## Maximum shift of a host atom and defect formation energy for a set of copper interstitials

Calculations with r2SCAN+D3(BJ) in VASP were carried out for 6 copper interstitials. The table gives the resulting maximum shift of a host atom and defect formation energy.

\begin{tabular}{lrrrr}
\hline
crystal & crystal structure & defect & max. shift of a host atom (Å) & defect formation energy (eV) \\
\hline
TiSe2 & CdI2 type & Cu interstitial, cell of 28 atoms & 0.034 & 0.1 \\
ZrSe2 & CdI2 type & Cu interstitial, cell of 28 atoms & 0.055 & 0.4 \\
ZrTiSeS3 & P3m1 & Cu interstitial, cell of 25 atoms & 0.131 & 0.0 \\
GaGeTe & R-3m & Cu interstitial, cell of 25 atoms & 0.132 & 1.7 \\
TiSnSe2S2 & P3m1 & Cu interstitial, cell of 25 atoms & 0.202 & -0.1 \\
SnSe2 & CdI2 type & Cu interstitial, cell of 28 atoms & 0.258 & 0.6 \\
\hline
\end{tabular}

The Cu interstitial in GaGeTe shows the highest defect formation energy, 1.7 eV, whereas the Cu interstitial in TiSnSe2S2 shows the lowest, −0.1 eV. The maximum shift of a host atom and the defect formation energy do not appear to be related in any clear way here. For the Cu interstitial in ZrTiSeS3 and the Cu interstitial in GaGeTe the maximum shift of a host atom is 0.131 Å and 0.132 Å, nearly equal, whereas the defect formation energy is clearly different, 0.0 eV and 1.7 eV. For the 3 entries that contain titanium, the defect formation energy averages 0.0 eV. The remaining entries average 0.9 eV.

For the defect energies, the defects are neutral and atoms are exchanged with the pure elements.